Crystals that contain indium compared by Poisson's ratio and bulk modulus

For 12 crystals that contain indium we have calculated the Poisson's ratio and bulk modulus with PET-OMAD-S+D3(BJ), using UPET, and the results are collected in the following table. The column for the mean atomic mass requires no calculation, as it is given by the formula of each crystal.

| crystal | structure | Poisson's ratio | bulk modulus (GPa) | mean atomic mass (u) |
|---|---|---|---|---|
| In3AsP2 | Imm2 | 0.31 | 66 | 80 |
| GaIn2AsN2 | Imm2 | 0.33 | 110 | 67 |
| AlInBiP | Pm | 0.34 | 56 | 95 |
| AlGaIn2As2P2 | Fmm2 | 0.31 | 71 | 67 |
| Al2In5As6N | Imm2 | 0.32 | 70 | 78 |
| Sc2GaIn3N6 | C2/m | 0.28 | 205 | 49 |
| Al3GaIn2As3P3 | Cm | 0.30 | 73 | 58 |
| Ga2In3As5 | Imm2 | 0.30 | 62 | 86 |
| ZnIn2Se4 | Aem2 | 0.28 | 40 | 87 |
| Al3GaInAs5 | Pm | 0.29 | 69 | 64 |
| Al5In2As6P | Cm | 0.30 | 70 | 60 |
| GaInBN3 | Cm | 0.36 | 202 | 40 |

For these crystals, knowing the Poisson's ratio tells us little about the bulk modulus, since the two are not clearly related here.